Crystals of space group C2/m and their Poisson's ratio, transverse speed of sound, Young's modulus and density

Listed here are 8 crystals of space group C2/m together with their Poisson's ratio, transverse speed of sound, Young's modulus and density. The calculations used MACE-MPA-0 as implemented in MACE.

| crystal | Poisson's ratio | transverse speed of sound (km/s) | Young's modulus (GPa) | density (g/cm³) |
|---|---|---|---|---|
| Mg2TiB6 | 0.197 | 6.8 | 360.3 | 3.3 |
| NbAlO4 | 0.307 | 4.2 | 187.2 | 4.1 |
| Zr2HfN3 | 0.284 | 3.8 | 335.8 | 9.3 |
| Sr2HfSnO6 | 0.271 | 3.4 | 205.8 | 6.9 |
| Hf5NbN6 | 0.314 | 3.0 | 310.8 | 12.8 |
| Y2HfTiO7 | 0.354 | 2.7 | 99.1 | 4.9 |
| LuYO3 | 0.351 | 2.6 | 136.9 | 7.8 |
| Ge3Sn2Te5 | 0.253 | 2.0 | 63.9 | 6.2 |

- Transverse speed of sound ranges from 2.0 km/s for Ge3Sn2Te5 up to 6.8 km/s for Mg2TiB6.
- Crystals with a higher Young's modulus mostly have a higher transverse speed of sound as well.
- The trend does not hold for Hf5NbN6 and NbAlO4. Although the Young's modulus of Hf5NbN6 is higher (310.8 GPa versus 187.2 GPa), its transverse speed of sound is lower (3.0 km/s versus 4.2 km/s).